**Band gap and maximum atomic spin moment for a set of crystals that contain fluorine**

For this exercise we computed the band gap and maximum atomic spin moment of 8 crystals that contain fluorine with HSEsol, using the unnamed plane-wave code, and collected the results in the following table. The structures entering these calculations come from an earlier relaxation with PBEsol. The mean atomic mass in the table is not a result of the calculations, since it follows directly from the chemical formula. Calculations of this kind do not show whether all of these crystals can actually be made, and some of them exist only on paper.

```
crystal,structure,band gap (eV),max. spin moment of an atom (μB),mean atomic mass (u)
LiCrF4,P2/m,4.991,2.39,22.49
KMnF3,cubic perovskite,4.935,4.21,30.21
NaLiCr2F8,Immm,4.892,2.39,23.83
K2MnF4,I4/mmm,4.666,4.20,29.88
CuSnF6,P-1,4.192,0.84,37.03
Sr2MnInO5F,Pmmm,0.000,2.60,44.40
Cs3Ti2CrF12,Amm2,0.000,2.51,43.02
Cu2F3,R-3c,0.000,0.42,36.82
```

For this set of crystals, the band gap neither rises nor falls in any recognisable way with the maximum atomic spin moment. Averaged over the 3 crystals that contain manganese, the maximum atomic spin moment comes to 3.67 μB, compared with 1.71 μB for the rest of the table.